**Sulfur-doped crystals: calculated maximum atomic spin moment, substitution energy and maximum gap near the Fermi level**

All entries in the table below, the maximum atomic spin moment, substitution energy and maximum gap near the Fermi level of 7 sulfur-doped crystals, are results of calculations with r2SCAN performed in VASP.

| crystal | crystal structure | defect | max. spin moment of an atom (μB) | substitution energy (eV) | max. gap near the Fermi level (eV) |
|---|---|---|---|---|---|
| BN | – | S-doped, sheet, cell of 32 atoms | 0.10 | 5.04 | 3.13 |
| SrHBr | P4/nmm | S-doped, cell of 48 atoms | 0.43 | 2.50 | 3.18 |
| Th2BrN2Cl | P2_1/m | S-doped, cell of 24 atoms | 0.30 | 2.15 | 2.51 |
| Na3ClO | Pm-3m | S-doped, cell of 40 atoms | 0.12 | 2.52 | 2.85 |
| CsBa2PI2 | P-6m2 | S-doped, cell of 24 atoms | 0.25 | 0.98 | 1.57 |
| SrCl2 | fluorite | S-doped, cell of 24 atoms | 0.47 | 3.65 | 4.90 |
| LiLa2FeO6 | R-3 | S-doped, cell of 40 atoms | 2.56 | 3.85 | 0.88 |

No clear connection between the maximum gap near the Fermi level and the substitution energy emerges from these data. With a maximum gap near the Fermi level of 3.13 eV for S-doped BN and 3.18 eV for S-doped SrHBr, the two crystals are close in this respect, but their substitution energy values of 5.04 eV and 2.50 eV are clearly apart. Here the defects carry no charge, and their energies assume that atoms are exchanged with the pure elements.